Calculated band gaps for crystals that contain chlorine

This table lists the band gaps of 7 crystals that contain chlorine, as calculated with rSCAN in Quantum ESPRESSO. Structures used here come from an earlier relaxation with PBE+D3(BJ). The column for mean atomic mass is derived from the formula alone.

| crystal | band gap (eV) | mean atomic mass (u) |
|---|---|---|
| Zn2NCl (P3m1) | 0.25 | 45 |
| TiBr2Cl2 (P2) | 1.98 | 56 |
| TiBr3Cl (P2) | 2.02 | 65 |
| Ti2Br3Cl5 (P1) | 2.28 | 51 |
| TiCl4 (P2/c) | 2.78 | 38 |
| ZrHfBr4Cl4 (P2) | 3.23 | 73 |
| ZrHfCl8 (P2) | 4.03 | 55 |

The largest band gap in the table belongs to ZrHfCl8 (4.03 eV), the smallest to Zn2NCl (0.25 eV). Across the table, knowing the band gap of a crystal says little about its mean atomic mass.